# Interlayer binding energy and mean nearest-neighbour distance across sheets that contain tellurium

The table lists interlayer binding energy and mean nearest-neighbour distance for 17 sheets that contain tellurium, all computed with PBE+D3(BJ) in VASP.

| crystal | form | binding energy of the two layers (J/m²) | mean nearest-neighbour distance (Å) |
|---|---|---|---|
| MnBi2Te4 | turned 180°, Te over Bi | 0.4290 | 2.97 |
| Sb2Te2Se | parallel, Te over Te | 0.4513 | 2.95 |
| ScSbTe3 | turned 180°, Te over a deeper Te | 0.3802 | 2.92 |
| Sb2TeSe2 | turned 180°, Se over Te | 0.2402 | 2.90 |
| BiSbTeSe2 | turned 180°, Se over Sb | 0.3882 | 2.90 |
| ZrTe2 | parallel, Te over Te | 0.3134 | 2.89 |
| ScSbTeSe2 | parallel, Te over Sb | 0.3819 | 2.80 |
| SbAsTeSe2 | turned 180°, Se over Te | 0.4134 | 2.77 |
| GaSbTeSe2 | parallel, Se over Te | 0.3028 | 2.76 |
| MoTe2 | turned 180°, Te over Te | 0.3570 | 2.72 |
| NbTeSe | parallel, Se over Te | 0.3999 | 2.66 |
| HfTeS | turned 180°, Te over Hf | 0.3792 | 2.65 |
| GaInTeSe | parallel, Te over In | 0.3004 | 2.65 |
| WTeSe | parallel, Te over W | 0.5634 | 2.61 |
| GaTe | parallel, Te over a hollow | 0.3067 | 2.56 |
| WTeS | turned 180°, S over Te | 0.4006 | 2.52 |
| MoTeS | parallel, Te over a hollow | 0.5892 | 2.52 |

I see no consistent link between the interlayer binding energy and the mean nearest-neighbour distance in these data.